This screening covers 9 crystals of three elements. For each crystal, the elastic constant C13, minimum optical phonon frequency, band gap and elastic constant C44 were computed at the PBE level using CP2K 2026.2.

```
crystal            C13 (GPa)  min. optical phonon at Γ (cm⁻¹)  band gap (eV)  C44 (GPa)
TiTaC2 (P4/mmm)        116.8                            238.3            0.0        196
MgTiO3 (R-3)            77.1                            223.0            3.6         73
HfRu2Ge (P4/mmm)       119.5                            118.8            0.0         41
AuPS4 (I-4)             22.8                             71.9            0.0         19
MnCdS2 (P-3m1)          50.5                             66.4            0.5         12
CaCd2As2 (P-3m1)        27.1                             62.9            0.2         26
ZrWTe8 (P422)            9.6                             54.8            0.0         12
Ba3Sc2S6 (I4/mmm)       24.4                             43.9            1.2         18
Pb3Se2S (P-3m1)         37.0                             40.0            0.3         42
```

Crystals with a higher elastic constant C13 tend to have a higher elastic constant C44. The trend is not strict. The trend does not hold for MnCdS2 and AuPS4. MnCdS2 has a higher elastic constant C13 than AuPS4 (50.5 GPa and 22.8 GPa). Its elastic constant C44 of 12 GPa is still lower than the 19 GPa of AuPS4. The tendency also fails for HfRu2Ge compared with MgTiO3. The elastic constant C13 is 119.5 GPa for HfRu2Ge and 77.1 GPa for MgTiO3, so HfRu2Ge has the higher elastic constant C13. The elastic constant C44 is 41 GPa for HfRu2Ge and 73 GPa for MgTiO3, so that of HfRu2Ge is lower. The mean elastic constant C13 is 33.7 GPa for the 4 crystals that contain sulfur. It is 70.0 GPa for all other crystals listed. A known tendency of PBE is to give band gaps that are smaller than measured values.